## Maximum atomic spin moment and band gap, calculated for crystals that contain manganese

Listed below are maximum atomic spin moment and band gap of 9 crystals that contain manganese. All values were calculated with LDA using CP2K. All calculations use structures relaxed with r2SCAN.

| crystal | max. spin moment of an atom (μB) | band gap (eV) |
|---|---|---|
| MnCu2Sn (Cmcm) | 3.834 | 0.00 |
| Mn3AlC (Pm-3m) | 2.405 | 0.00 |
| LaMnSbO (P4/nmm) | 4.139 | 0.40 |
| MnSeO3 (Pnma) | 4.797 | 1.22 |
| LaMnBiO (P4/nmm) | 4.247 | 0.37 |
| MnCO3 (R-3c) | 4.810 | 1.86 |
| MgMn6Ge3Sn3 (P-6m2) | 2.731 | 0.00 |
| Ca3Mn2O7 (Cmc2_1) | 2.804 | 0.47 |
| NaMnPO4 (Pnma) | 4.819 | 2.07 |

At the ends of the maximum atomic spin moment range stand Mn3AlC, with 2.405 μB, and NaMnPO4, with 4.819 μB. Band gap and maximum atomic spin moment tend to rise together in this table.

The tendency fails for Ca3Mn2O7 and LaMnBiO: band gap 0.47 eV against 0.37 eV, maximum atomic spin moment 2.804 μB against 4.247 μB. The crystal with the larger band gap, Ca3Mn2O7, has the smaller maximum atomic spin moment. Split by whether they contain oxygen, the crystals give mean maximum atomic spin moments of 4.269 μB for the 6 that do and 2.990 μB for the others.